# Density of states near the Fermi level and maximum atomic spin moment for a set of crystals of three elements

We report here the density of states near the Fermi level and maximum atomic spin moment of 12 crystals of three elements. Each value comes from an LDA calculation run in CP2K. Structural relaxation had been done separately, with PBE, prior to the calculations reported here.

| crystal | DOS within 0.2 eV of the Fermi level (states/eV per atom) | max. spin moment of an atom (μB) |
|---|---|---|
| NiCuF4 (Cmmm) | 1.10 | 0.000 |
| Co2NCl (P3m1) | 1.52 | 0.000 |
| CrMoB4 (Immm) | 0.68 | 0.000 |
| Al3Co4Si (R3) | 0.87 | 0.396 |
| Cr2AsP (Pmn2_1) | 1.03 | 0.826 |
| Mn3GeC (Pm-3m) | 0.73 | 1.223 |
| MnCrSi2 (P2_1) | 0.79 | 1.464 |
| Zr6MnTe2 (P-62m) | 0.83 | 1.618 |
| NaMnP (P4/nmm) | 0.61 | 1.752 |
| CaMnPb2 (I4/mmm) | 0.71 | 4.171 |
| MnCrTe2 (P-3m1) | 0.61 | 4.248 |
| MnCrO3 (R3) | 0.40 | 4.253 |

When the crystals are compared pairwise, the one with the larger maximum atomic spin moment mostly has the lower density of states near the Fermi level. Not every pair follows the rule. For Zr6MnTe2 the maximum atomic spin moment is 1.618 μB and for CrMoB4 it is 0.000 μB, yet the density of states near the Fermi level of Zr6MnTe2 (0.83 states/eV per atom) is higher than that of CrMoB4 (0.68 states/eV per atom). At the upper end of the density of states near the Fermi level column stands Co2NCl with 1.52 states/eV per atom. At the lower end stands MnCrO3 with 0.40 states/eV per atom.